## Results for crystals of three elements: density, mean nearest-neighbour distance and band gap

r2SCAN+D4 calculations in the unnamed plane-wave code gave the density, mean nearest-neighbour distance and band gap listed here for 6 crystals of three elements. Mean atomic masses were taken from the formulas and were not a result of the calculations.

| crystal | structure | density (g/cm³) | mean nearest-neighbour distance (Å) | band gap (eV) | mean atomic mass (u) |
|---|---|---|---|---|---|
| Ga8Se5S3 | P3m1 | 4.63 | 2.4063 | 1.548 | 65.6 |
| H4C8N | P-1 | 1.43 | 1.1695 | 1.547 | 8.8 |
| Ga2SbAs | Cm | 5.50 | 2.5036 | 0.209 | 84.0 |
| In4Bi3As | P-43m | 6.80 | 2.7745 | 0.000 | 145.1 |
| In2BiAs | P-4m2 | 6.48 | 2.7336 | 0.000 | 128.4 |
| In4BiAs3 | P-43m | 6.08 | 2.6879 | 0.000 | 111.6 |

Of the crystals listed, In4Bi3As had the largest mean nearest-neighbour distance, 2.7745 Å, and H4C8N the smallest mean nearest-neighbour distance, 1.1695 Å. Without exception, the crystals fell in the same order in mean nearest-neighbour distance as in mean atomic mass.